Calculated outward shift of the neighbours, defect formation energy and maximum gap near the Fermi level of point defects in crystals that contain gallium

The outward shift of the neighbours, defect formation energy and maximum gap near the Fermi level of 14 point defects in crystals that contain gallium were computed at the PBE level with the unnamed code. The table below gives the results.

| crystal | crystal structure | defect | mean outward shift of neighbours (Å) | defect formation energy (eV) | max. gap near the Fermi level (eV) |
|---|---|---|---|---|---|
| Al2Ga3In3N8 | Cm | In vacancy (site 3 of 3), cell of 31 atoms | 0.1 | 5.33 | 0.209 |
| Al2Ga5As6P | R3m | As vacancy (site 1 of 6), cell of 41 atoms | −0.2 | 3.10 | 0.232 |
| AlGa5As6 | R3 | Al vacancy, cell of 47 atoms | −0.2 | 3.45 | 0.283 |
| InGaZnO4 | R3m | O vacancy (next to 1 Ga), +0.8% biaxial strain in the (0001) plane, cell of 27 atoms | 0.1 | 4.09 | 0.403 |
| Ga2AsP | Cm | P vacancy (site 1 of 2), cell of 31 atoms | −0.2 | 3.22 | 0.480 |
| AlGaCu2S4 | I-4 | Cu-on-Al antisite, cell of 32 atoms | 0.0 | 2.31 | 1.071 |
| AlGaInN3 | Cm | N vacancy (next to 1 Ga and 3 In), cell of 35 atoms | −0.1 | 1.39 | 1.388 |
| YGaIn2O6 | R3 | Ga-on-Y antisite, cell of 40 atoms | −0.2 | 4.86 | 1.693 |
| AlGaGeO5 | Pc | Ge-on-Ga antisite (6-fold site), cell of 32 atoms | 0.0 | 2.32 | 2.291 |
| ScGaO3 | Cm | Ga-on-Sc antisite (6-fold site), cell of 30 atoms | −0.1 | 4.45 | 2.576 |
| Al2GaInO6 | R3 | Al vacancy (site 2 of 2), cell of 39 atoms | 0.2 | 11.49 | 2.615 |
| Sc3GaO6 | R-3 | O vacancy, cell of 39 atoms | −0.1 | 5.32 | 2.718 |
| ScAlGa6O12 | P1 | Sc-on-Ga antisite (site 1 of 6), cell of 40 atoms | 0.1 | −4.21 | 2.760 |
| AlGaO3 | R32 | O vacancy (site 2 of 2), cell of 39 atoms | −0.1 | 4.70 | 3.087 |

The largest maximum gap near the Fermi level in the table belonged to the O vacancy in AlGaO3 (3.087 eV), the smallest to the In vacancy in Al2Ga3In3N8 (0.209 eV). In this set, the outward shift of the neighbours did not follow the maximum gap near the Fermi level in any clear way. Averaged over the 8 crystals that contain oxygen, the maximum gap near the Fermi level was 2.268 eV, against 0.610 eV for the rest. The maximum gap near the Fermi level hardly differed between the Ga-on-Sc antisite in ScGaO3 (2.576 eV) and the Al vacancy in Al2GaInO6 (2.615 eV), while the outward shift of the neighbours did: −0.1 Å against 0.2 Å. Each defect was neutral. Its energy was referenced to the pure elements, with which atoms were exchanged.